What follows is a table of 11 point defects in crystals that contain tellurium. The change in volume per atom and distance to the site's neighbours given for each were calculated in GPAW 26.7.0 with PBEsol.

```
crystal     crystal structure                                                               defect  change in volume (%)  mean distance to neighbours (Å)
Te2S                       C2                                            P-doped, cell of 24 atoms                 -2.99                           2.1190
Zn3HgTe2S2               P3m1                                                               25% Cl                  3.56                           2.5129
Li2Te            antifluorite                                                             6.25% As                 -1.35                           2.6335
Cd2TeSe                   R3m                                           Sb-doped, cell of 28 atoms                 -0.36                           2.7160
Hg5Te4S                  Imm2                                                               25% Bi                  0.91                           2.8419
Mn3TeSe2                P-3m1                                           Bi-doped, cell of 36 atoms                 -0.26                           2.8660
Ge2TeS                     Cm                                           In-doped, cell of 36 atoms                 -0.17                           2.9182
MgTe                   I4/mmm  Ag-doped, +1.5% biaxial strain in the (001) plane, cell of 32 atoms                 -0.25                           2.9771
Te                     P3_221                                           Bi-doped, cell of 27 atoms                  0.16                           3.0111
SnTe                     Immm    Pb-doped, −2% biaxial strain in the (110) plane, cell of 32 atoms                  0.26                           3.1492
PbTe                rock salt                                           Bi-doped, cell of 32 atoms                 -0.50                           3.1864
```

Of all the crystals in the table, Bi-doped PbTe has the largest distance to the site's neighbours, 3.1864 Å, and P-doped Te2S the smallest, 2.1190 Å. In this set of crystals, knowing the change in volume per atom tells us little about the distance to the site's neighbours. The two show no clear connection. The 4 crystals that contain sulfur have a mean distance to the site's neighbours of 2.5980 Å, the others one of 2.9342 Å.